# A comparison of surface energy, mean nearest-neighbour distance and work function across films that contain germanium

For 13 films that contain germanium, we collect here the surface energy, mean nearest-neighbour distance and work function as obtained from PBEsol calculations carried out in GPAW 26.7.0.

| crystal | crystal structure | film | surface energy (J/m²) | mean nearest-neighbour distance (Å) | work function (eV) |
|---|---|---|---|---|---|
| Ge3Sn4(001) | C2/m | 18.4 Å | 0.42 | 2.84 | 4.2 |
| BaMg2Ge2(100) | I4/mmm | 9.2 Å | 0.89 | 2.80 | 3.2 |
| Li2AgGe(110) | Heusler | 8.7 Å | 0.61 | 2.70 | 3.4 |
| TiTaSi2Ge2(100) | C2 | 8.5 Å | 1.91 | 2.56 | 4.3 |
| WMoSi3Ge(010) | Amm2 | 6.8 Å | 2.33 | 2.54 | 4.4 |
| TiSiGe(110) | F222 | 8.4 Å | 2.14 | 2.53 | 4.1 |
| PdPt5Ge3(010) | Amm2 | 11.6 Å | 1.58 | 2.48 | 5.1 |
| Fe3Ge(0001) | P6_3/mmc | 8.3 Å | 1.88 | 2.47 | 4.8 |
| YCo2Ge2(100) | I4/mmm | 7.8 Å | 2.00 | 2.41 | 4.3 |
| HfNiGe2(100) | Pmn2_1 | 3.9 Å | 1.37 | 2.40 | 4.8 |
| CoPdGe2(001) | P2_1 | 4.9 Å | 0.95 | 2.39 | 4.7 |
| CoGe(100) | C2/m | 5.7 Å | 2.04 | 2.34 | 4.5 |
| Si3GeC2(010) | Cc | 10.1 Å | 1.50 | 1.95 | 4.8 |

A larger work function generally goes along with a smaller mean nearest-neighbour distance in this set. An example of an exception is provided by PdPt5Ge3(010) and CoGe(100). The work function is larger for PdPt5Ge3(010) (5.1 eV) than for CoGe(100) (4.5 eV), but the mean nearest-neighbour distance is larger for PdPt5Ge3(010), at 2.48 Å against 2.34 Å. The largest work function in the table belongs to PdPt5Ge3(010) (5.1 eV), and the smallest to BaMg2Ge2(100) (3.2 eV).